The 10 crystals that contain niobium below are listed with their mean nearest-neighbour distance and density, computed by PBE in VASP. The mean atomic mass is fixed by the formula and does not depend on the calculations.

| crystal | mean nearest-neighbour distance (Å) | mean atomic mass (u) | density (g/cm³) |
|---|---|---|---|
| TaNbSb2 (C2) | 2.802 | 129.3 | 10.0 |
| NbWMo2 (Cmm2) | 2.735 | 117.2 | 11.9 |
| HfTa6NbSi8 (Amm2) | 2.669 | 98.9 | 10.1 |
| ZrTiNb2Si4 (Pmmn) | 2.606 | 54.7 | 5.6 |
| TaNb6C7 (P-6m2) | 2.274 | 58.7 | 8.4 |
| Nb2CN (P-6m2) | 2.247 | 53.0 | 7.8 |
| NbSi2Ge2C (P3m1) | 2.210 | 51.1 | 5.3 |
| NbVMo2O8 (Cmm2) | 1.964 | 38.6 | 5.8 |
| NbV3O8 (P2/m) | 1.923 | 31.1 | 4.9 |
| HfNbSi2O8 (P-4m2) | 1.883 | 38.0 | 6.1 |

The mean nearest-neighbour distance ranges from 1.883 Å for HfNbSi2O8 to 2.802 Å for TaNbSb2. The table shows a broad positive relation between mean atomic mass and mean nearest-neighbour distance: a higher mean atomic mass usually accompanies a larger mean nearest-neighbour distance. An exception is TaNb6C7: its mean atomic mass is higher than that of ZrTiNb2Si4 (58.7 u against 54.7 u), yet its mean nearest-neighbour distance is smaller (2.274 Å against 2.606 Å). The volumes obtained with PBE usually exceed measured volumes slightly, which makes the densities slightly too low.